The values in the table are computed ones: the volume per atom, formation energy and net spin moment per atom outside the frozen 4f shells of 6 crystals that contain aluminium, from PBE runs in VASP 6.6.1. The volumes from PBE are usually slightly too large, which leaves the densities slightly too low.

```
crystal       structure  volume per atom (Å³)  formation energy (eV/atom)  net moment per atom, without frozen 4f (μB)
TmAl2Ni3         P6/mmm                 14.75                       −0.63                                         0.00
Sm2V12AlSi11      P-6m2                 14.99                       −0.45                                         0.00
Tm2Al9Ni3          Cmcm                 15.74                       −0.55                                         0.00
Dy3Al6Fe2          Pmmn                 18.86                       −0.33                                         0.32
SmAl8Fe4         I4/mmm                 14.80                       −0.42                                         0.42
TmAlFe2            Pnma                 16.64                       −0.11                                         0.94
```

A higher formation energy is usually found in the crystals with a larger net spin moment per atom outside the frozen 4f shells, although not in every case. The tendency does not hold for SmAl8Fe4 and Dy3Al6Fe2. The net spin moment per atom outside the frozen 4f shells of SmAl8Fe4 is larger, 0.42 μB compared with 0.32 μB, but its formation energy, −0.42 eV/atom, is lower than that of Dy3Al6Fe2, −0.33 eV/atom. Averaged over the 3 crystals that contain iron, the formation energy is −0.29 eV/atom. For the remaining crystals the average is −0.54 eV/atom.